## Crystals that contain niobium and their calculated mean nearest-neighbour distance and formation energy

For 7 crystals that contain niobium the table gives mean nearest-neighbour distance and formation energy. The numbers were calculated with PBE+D3(BJ), run in VASP. The mean atomic mass is not a calculated result. It follows directly from the formula.

| crystal | mean nearest-neighbour distance (Å) | mean atomic mass (u) | formation energy (eV/atom) |
|---|---|---|---|
| TiNbS4 (P-3m1) | 2.44 | 45 | −1.278 |
| NbGaS4 (P2/m) | 2.41 | 48 | −0.767 |
| NbWSn2S8 (Cm) | 2.44 | 64 | −0.514 |
| NbW3Se4S4 (Pm) | 2.45 | 91 | −0.811 |
| NbPt3Se8 (P2/m) | 2.54 | 109 | −0.403 |
| NbSbTe4 (Pmn2_1) | 2.88 | 121 | −0.140 |
| NbWTe4 (Pmn2_1) | 2.76 | 131 | −0.263 |

Looking at mean nearest-neighbour distance, the range runs from 2.41 Å for NbGaS4 up to 2.88 Å for NbSbTe4. On the whole, the crystals with a higher mean atomic mass are also the ones with a larger mean nearest-neighbour distance. Take NbGaS4 and TiNbS4: the mean atomic mass is higher for NbGaS4 (48 u against 45 u), but the mean nearest-neighbour distance is smaller (2.41 Å against 2.44 Å).